Table of minimum direct gaps for crystals of space group Cm

Here we collect the minimum direct gaps of 13 crystals of space group Cm. The values come from calculations with mBJ, run in VASP. All structures were first relaxed with PBE. The calculations here used those structures. The column for mean atomic mass does not come from the calculations. It is taken from the formula.

<table>
<tr><th>crystal</th><th>minimum direct gap (eV)</th><th>mean atomic mass (u)</th></tr>
<tr><td>MgPb4Te2Se3</td><td>1.4</td><td>135</td></tr>
<tr><td>ZnCd2Te3</td><td>1.7</td><td>112</td></tr>
<tr><td>AlGaInSb3</td><td>0.4</td><td>96</td></tr>
<tr><td>Rb6AlTlO6</td><td>2.9</td><td>60</td></tr>
<tr><td>Si3Ge5</td><td>0.7</td><td>56</td></tr>
<tr><td>Al2Ga4As3P3</td><td>1.8</td><td>54</td></tr>
<tr><td>AlGaIn2S6</td><td>2.3</td><td>52</td></tr>
<tr><td>Ga3InN4</td><td>2.0</td><td>48</td></tr>
<tr><td>AlIn3O6</td><td>2.7</td><td>47</td></tr>
<tr><td>Al2GaIn2N5</td><td>2.0</td><td>42</td></tr>
<tr><td>Ga3InO6</td><td>3.4</td><td>42</td></tr>
<tr><td>Y3AlO6</td><td>5.4</td><td>39</td></tr>
<tr><td>Mg2SiGeO6</td><td>4.9</td><td>25</td></tr>
</table>

The mean atomic mass tends to fall as the minimum direct gap rises. When the minimum direct gap is larger, the mean atomic mass is mostly lower. An exception is Rb6AlTlO6. Its minimum direct gap of 2.9 eV is larger than the 2.0 eV of Ga3InN4. Its mean atomic mass of 60 u is higher than the 48 u of Ga3InN4. MgPb4Te2Se3 likewise goes against the tendency when set beside AlGaInSb3. Its minimum direct gap of 1.4 eV exceeds the 0.4 eV of AlGaInSb3. However, the mean atomic mass of MgPb4Te2Se3 is higher: 135 u, against 96 u for AlGaInSb3.